Here we look at 8 crystals of space group Pm that contain nitrogen. Their band gaps, as listed below, are results of calculations with LDA, performed in GPAW. All structures had been relaxed beforehand, using PBEsol. Only the mean atomic mass is not a calculated quantity here, as it follows from the formula.

| crystal | mean atomic mass (u) | band gap (eV) |
|---|---|---|
| ScAlB2N4 | 18.70 | 1.9 |
| Si5GeN8 | 23.22 | 4.0 |
| Si2GeN4 | 26.40 | 3.7 |
| Sc3GaIn2N6 | 43.19 | 1.4 |
| Si2PbN4 | 45.63 | 0.8 |
| Ge3Sn3N8 | 49.01 | 0.7 |
| GeSn5N8 | 55.59 | 0.2 |
| Ga2SbN | 68.80 | 0.0 |

In most cases, a crystal whose band gap is larger has a mean atomic mass that is lower. The tendency does not hold for every pair. Compare Si5GeN8 and ScAlB2N4: Si5GeN8 has the larger band gap (4.0 eV against 1.9 eV), while its mean atomic mass is higher (23.22 u against 18.70 u). Among these crystals, the band gap is largest for Si5GeN8 and smallest for Ga2SbN, with values of 4.0 eV and 0.0 eV respectively.